### Formation energy, Debye temperature, bulk modulus and shear modulus computed for a set of crystals of three elements

Computed values of the formation energy, Debye temperature, bulk modulus and shear modulus are given for 12 crystals of three elements. We used PET-OMat-S within UPET 0.3.1.

| crystal | structure | formation energy (eV/atom) | elastic Debye temperature (K) | bulk modulus (GPa) | shear modulus (GPa) |
|---|---|---|---|---|---|
| MoSiGe | Cmmm | -0.271 | 583.6 | 176.8 | 141.42 |
| Ta2VC3 | Immm | -0.555 | 581.2 | 295.1 | 174.69 |
| Y4InN5 | R-3m | -1.386 | 534.3 | 153.8 | 96.79 |
| Al2CoCu | P2_1 | -0.371 | 486.6 | 137.1 | 67.40 |
| In2CN | R-3m | 0.882 | 426.3 | 136.2 | 73.66 |
| CoNiPt | I4mm | -0.056 | 379.1 | 191.2 | 97.08 |
| CoPd2Si6 | P-3m1 | -0.299 | 364.7 | 134.5 | 38.89 |
| Co2AgRh | P3m1 | 0.190 | 354.1 | 159.7 | 64.53 |
| HfNbAs4 | Cm | -0.546 | 315.4 | 94.6 | 53.43 |
| HfSn2N4 | Pm | -0.346 | 314.6 | 90.7 | 39.13 |
| Hf4Si3Ge | P2/m | -0.461 | 255.1 | 118.1 | 40.01 |
| HgPb3Te4 | Pm-3m | -0.287 | 148.1 | 38.2 | 16.89 |

We observe a positive trend between the shear modulus and the bulk modulus. Exceptions may occur. An exception appears for In2CN and Co2AgRh. Their shear moduli are 73.66 GPa and 64.53 GPa, so the shear modulus of In2CN is higher. Their bulk moduli are 136.2 GPa and 159.7 GPa, so the bulk modulus of In2CN is lower. The mean bulk modulus is 101.1 GPa over the 3 crystals that contain hafnium. It is 158.1 GPa over the remaining crystals. The bulk modulus spans from 38.2 GPa for HgPb3Te4 to 295.1 GPa for Ta2VC3.